Below are the volume per atom, maximum zone-centre phonon frequency without LO shift, shear modulus and Debye temperature of 15 crystals of three elements, each obtained from a SevenNet-l3i5 calculation in SevenNet 0.13.0.

```
crystal    structure  volume per atom (Å³)  max. phonon at Γ, no LO shift (cm⁻¹)  shear modulus (GPa)  elastic Debye temperature (K)
Au3AsSe3         R3c                  24.7                                 236.4                   10                            121
Ga2Pd3Sn2         Cm                  19.4                                 210.7                   16                            170
Sr3Si2Sb4       C2/c                  32.7                                 402.2                   14                            182
PtIrW2          Pmm2                  15.4                                 181.0                   56                            225
HfSi5Ge6          C2                  22.7                                 361.2                   21                            251
BaZn4Si3      P4/mmm                  19.5                                 307.3                   22                            256
TiNbRu2       P4/mmm                  15.3                                 239.5                   44                            296
Ni4Si3Ge          R3                  11.9                                 353.8                   29                            306
CoPdSi2       Pmc2_1                  13.5                                 378.8                   42                            348
Mg3Al2S6          R3                  23.6                                 418.1                   19                            349
Ga5AsP4          R3m                  21.4                                 340.6                   37                            352
Hf5Al2C3        R-3m                  16.0                                 646.4                   74                            353
FeCo3Ge         Cmcm                  11.5                                 300.7                   50                            356
MgHf2O5         Cmcm                  13.5                                 707.3                   63                            418
B4BiP3          Amm2                  13.7                                 831.2                   98                            596
```

Of all entries, B4BiP3 shows the highest maximum zone-centre phonon frequency without LO shift (831.2 cm⁻¹) and PtIrW2 the lowest maximum zone-centre phonon frequency without LO shift (181.0 cm⁻¹). A higher Debye temperature mostly goes with a higher maximum zone-centre phonon frequency without LO shift in this table. FeCo3Ge runs against this: its Debye temperature is higher than that of Sr3Si2Sb4 (356 K against 182 K), yet its maximum zone-centre phonon frequency without LO shift is lower (300.7 cm⁻¹ against 402.2 cm⁻¹). Averaged over the 3 crystals that contain hafnium, the maximum zone-centre phonon frequency without LO shift is 571.6 cm⁻¹. Averaged over the others, it is 350.0 cm⁻¹.